# Calculated elastic constant C33, density, Poisson's ratio and bulk modulus for crystals of two elements

The table below lists the elastic constant C33, density, Poisson's ratio and bulk modulus of 8 crystals of two elements, all calculated with PBEsol in VASP 6.6.1.

| crystal | C33 (GPa) | density (g/cm³) | Poisson's ratio | bulk modulus (GPa) |
|---|---|---|---|---|
| Y2C (R-3m) | 102 | 4.716 | 0.3091 | 62.50 |
| TaS4 (P4/mcc) | 181 | 5.644 | 0.2026 | 75.50 |
| Si11Sn (P-4m2) | 144 | 2.806 | 0.2365 | 87.56 |
| CdCu (P4/mmm) | 111 | 9.457 | 0.3821 | 108.92 |
| NbSi2 (P6_422) | 469 | 5.739 | 0.1850 | 187.79 |
| AlMo3 (P4/mmm) | 310 | 8.617 | 0.3454 | 224.99 |
| Pd3Mo (I4/mmm) | 343 | 11.889 | 0.3129 | 244.47 |
| MoN (P6_3mc) | 794 | 9.280 | 0.2358 | 366.19 |

Crystals with a higher elastic constant C33 tend to have a higher bulk modulus as well. One deviation concerns TaS4 and CdCu, where the elastic constant C33 is higher for TaS4 (181 GPa, compared with 111 GPa for CdCu) but the bulk modulus of TaS4 (75.50 GPa) is lower than that of CdCu (108.92 GPa). With 366.19 GPa, MoN shows the highest bulk modulus in the table, while the lowest bulk modulus, 62.50 GPa, belongs to Y2C. Averaged over the 3 entries that contain molybdenum, the bulk modulus is 278.55 GPa, whereas the remaining crystals average 104.45 GPa.